Data on crystals that contain antimony: density, minimum direct gap and mean nearest-neighbour distance

Calculations with vdW-DF3-opt1 in Quantum ESPRESSO provided the density, minimum direct gap and mean nearest-neighbour distance for the 6 crystals that contain antimony in the following table. Mean atomic masses were obtained from the formulas, not from the calculations.

\begin{tabular}{lrrrr}
\hline
crystal & density (g/cm³) & minimum direct gap (eV) & mean nearest-neighbour distance (Å) & mean atomic mass (u) \\
\hline
Sb2Te3 (P-3m1) & 6.307 & 0.2 & 3.0391 & 125 \\
SbTeI (P3m1) & 5.882 & 0.8 & 3.0613 & 125 \\
Sb2S3 (P-3m1) & 4.611 & 0.3 & 2.7131 & 68 \\
GaB2SbP2 (P3m1) & 4.579 & 0.4 & 2.1203 & 46 \\
Mg2SbN3 (Cmc2\_1) & 4.317 & 1.4 & 2.0184 & 35 \\
AlB2SbP2 (P3m1) & 3.818 & 0.6 & 2.1301 & 39 \\
\hline
\end{tabular}

There is a tendency for the mean atomic mass to be higher where the density is higher. This does not hold for Mg2SbN3 and AlB2SbP2. The density of Mg2SbN3 is higher (4.317 g/cm³ against 3.818 g/cm³), while its mean atomic mass is lower (35 u against 39 u). With a volume per atom of 16.8 Å³, against 13.6 Å³ for Mg2SbN3, AlB2SbP2 ends up less dense even though its atoms weigh more. The density ranges from 3.818 g/cm³ for AlB2SbP2 to 6.307 g/cm³ for Sb2Te3.